I calculated the maximum shift of a host atom and outward shift of the neighbours for 12 hafnium vacancies with rev-vdW-DF2, using VASP 6.6.1, and list the results below.

```
crystal     crystal structure                                                                  defect  max. shift of a host atom (Å)  mean outward shift of neighbours (Å)
HfSeS                    P3m1                              Hf vacancy (site 5 of 5), cell of 44 atoms                          0.905                                 -0.23
Hf4TeSe7                 P3m1                              Hf vacancy (site 4 of 4), cell of 35 atoms                          0.209                                 -0.09
HfWTe2S2                P-6m2                                            Hf vacancy, cell of 23 atoms                          0.567                                 -0.06
HfWS4                   P-6m2                                            Hf vacancy, cell of 23 atoms                          1.417                                 -0.04
HfTe2               CdI2 type  Hf vacancy, −2.4% biaxial strain in the (0001) plane, cell of 26 atoms                          0.045                                 -0.03
Hf2Te2SeS                P3m1                              Hf vacancy (3-fold site), cell of 23 atoms                          0.687                                 -0.02
HfSnS4                  P-3m1                                            Hf vacancy, cell of 23 atoms                          0.063                                 -0.01
ZrHf2Se3S3               P3m1                              Hf vacancy (next to 6 S), cell of 35 atoms                          0.096                                  0.01
HfTeSe                   P3m1                                            Hf vacancy, cell of 26 atoms                          0.122                                  0.03
ZrHfTeSe3                P3m1                                            Hf vacancy, cell of 23 atoms                          0.392                                  0.08
ZrHf3Se5S3                 Cm                              Hf vacancy (site 2 of 3), cell of 23 atoms                          1.248                                  0.20
HfTiS4                  P-3m1                                            Hf vacancy, cell of 23 atoms                          1.256                                  0.23
```

I find the largest value of outward shift of the neighbours for the Hf vacancy in HfTiS4, 0.23 Å, and the smallest for the Hf vacancy in HfSeS, -0.23 Å. For these crystals, maximum shift of a host atom and outward shift of the neighbours appear unrelated. Taking only the 3 crystals that contain zirconium, the mean outward shift of the neighbours is 0.10 Å, compared with -0.02 Å for all other entries.